In the table that follows, 9 crystals of space group P4mm are listed together with their volume per atom and minimum direct gap, as calculated with PBEsol in the unnamed plane-wave code. The column of mean atomic masses is derived from the formulae and does not depend on the calculations.

| crystal | mean atomic mass (u) | volume per atom (Å³) | minimum direct gap (eV) |
|---|---|---|---|
| SrCd2AsP | 84 | 27.04 | 0.685 |
| ZrHf2Pb3O9 | 81 | 14.23 | 2.598 |
| MgZrO3 | 33 | 13.92 | 2.581 |
| KLaTaInO6 | 57 | 13.60 | 2.349 |
| KLaScTaO6 | 50 | 13.11 | 2.014 |
| Sr2ZrTiO6 | 41 | 13.04 | 2.324 |
| LiNbO3 | 30 | 12.42 | 2.619 |
| TiGeO3 | 34 | 12.37 | 2.628 |
| Mg2ZnCdO4 | 36 | 10.55 | 2.170 |

A tendency is seen for the mean atomic mass to increase with the volume per atom: crystals with a larger volume per atom mostly show a higher mean atomic mass. The tendency does not hold for MgZrO3 and Sr2ZrTiO6. Here MgZrO3 has the larger volume per atom (13.92 Å³, against 13.04 Å³ for Sr2ZrTiO6), but its mean atomic mass, 33 u, is lower than the 41 u found for Sr2ZrTiO6. The largest volume per atom in the table is found for SrCd2AsP (27.04 Å³), and the smallest volume per atom for Mg2ZnCdO4 (10.55 Å³).